## Table of c-axis products of resistivity and mean free path for crystals of space group I4/mmm

This table gives the c-axis products of resistivity and mean free path of 9 crystals of space group I4/mmm. The values come from PBEsol calculations run in VASP. No calculation was needed for the mean atomic mass. The formula determines it.

| crystal | c-axis product of resistivity and mean free path (×10⁻¹⁶ Ω m²) | mean atomic mass (u) |
|---|---|---|
| LaGe2 | 10.8 | 94.7 |
| CaFe2Sb2 | 17.8 | 79.1 |
| RbO2 | 7.4 | 39.2 |
| TiIn2 | 28.4 | 92.5 |
| NbAu2 | 13.2 | 162.3 |
| BaMn2P2 | 41.8 | 61.8 |
| LaRu2Si2 | 9.0 | 79.4 |
| CaFe2P2 | 12.8 | 42.7 |
| SrAl4 | 42.3 | 39.1 |

The c-axis product of resistivity and mean free path ranges from 7.4 ×10⁻¹⁶ Ω m² for RbO2 to 42.3 ×10⁻¹⁶ Ω m² for SrAl4. Knowing the c-axis product of resistivity and mean free path of a crystal here gives no clear hint about its mean atomic mass.